# Summary of density and mean nearest-neighbour distance for crystals that contain tin

Calculations with r2SCAN, carried out in VASP, provide the density and mean nearest-neighbour distance of the 14 crystals that contain tin listed below. The mean atomic mass is included for reference. It is determined by the formula, not by the calculations.

```
crystal,density (g/cm³),mean atomic mass (u),mean nearest-neighbour distance (Å)
Li7Sn2 (Cmmm),3.0,31.78,2.725
MgSnP2 (R3m),3.4,51.24,2.483
Ge2SnS5O (P1),3.5,48.92,2.095
Si7Ge3Sn2 (Cm),4.0,54.33,2.420
MgSnSeC (Amm2),4.6,58.50,2.279
GeSnS2 (R-3m),4.8,63.86,2.768
CdAg2SnSe2S2 (Ama2),5.2,83.62,2.512
Zr3SnO8 (C2/m),5.7,43.36,2.084
Sr2CeSnO6 (P4/mmm),5.8,53.01,2.250
BaSrCeSnO6 (Pmmm),6.2,57.98,2.265
HfSn3Se8 (I-42m),6.3,97.20,2.624
Zn3SnTe4 (P4/mmm),6.7,103.16,2.840
Sn2Pb2TeSe3 (P4/mmm),7.1,127.04,3.097
Sn3Pb5Se8 (P2/m),7.3,126.49,3.027
```

The data indicate that mean atomic mass and mean nearest-neighbour distance tend to increase together. A higher mean atomic mass is mostly accompanied by a larger mean nearest-neighbour distance. The tendency is not followed by BaSrCeSnO6 and Li7Sn2. Here BaSrCeSnO6 has the higher mean atomic mass, 57.98 u compared with 31.78 u, while its mean nearest-neighbour distance of 2.265 Å is smaller than the value of 2.725 Å for Li7Sn2. The mean nearest-neighbour distance ranges from 2.084 Å for Zr3SnO8 to 3.097 Å for Sn2Pb2TeSe3.